We ran r2SCAN+rVV10 calculations in the unnamed code for 11 point defects in crystals that contain oxygen and report their gap between filled and empty levels and maximum atomic spin moment in the following table.

```
crystal  crystal structure                      defect  gap between filled and empty levels (eV)  max. spin moment of an atom (μB)
Ta2O5                 Pmmn                      25% Al                                     0.000                             0.968
BiVO4               I4_1/a   W-doped, cell of 24 atoms                                     0.000                             0.361
NiMoO4                P2/c  Cr-doped, cell of 24 atoms                                     0.000                             2.473
NbInO4                P2/c  Zn-doped, cell of 24 atoms                                     0.000                             0.132
MoO3                  Pnma                    12.5% Ag                                     0.119                             0.937
NbGaO4                C2/m                      25% Zn                                     0.302                             0.252
Mg2SiO4              P-3m1   B-doped, cell of 42 atoms                                     0.531                             0.251
YAlO3                 Pnma  Ge-doped, cell of 40 atoms                                     0.669                             0.308
BiFeO3                 R3c  Au-doped, cell of 40 atoms                                     1.220                             3.877
Li3AsO4             Pmn2_1   N-doped, cell of 32 atoms                                     1.504                             0.573
CaCO3                 R-3c   N-doped, cell of 40 atoms                                     2.297                             0.371
```

No clear tendency links the maximum atomic spin moment to the gap between filled and empty levels in this table.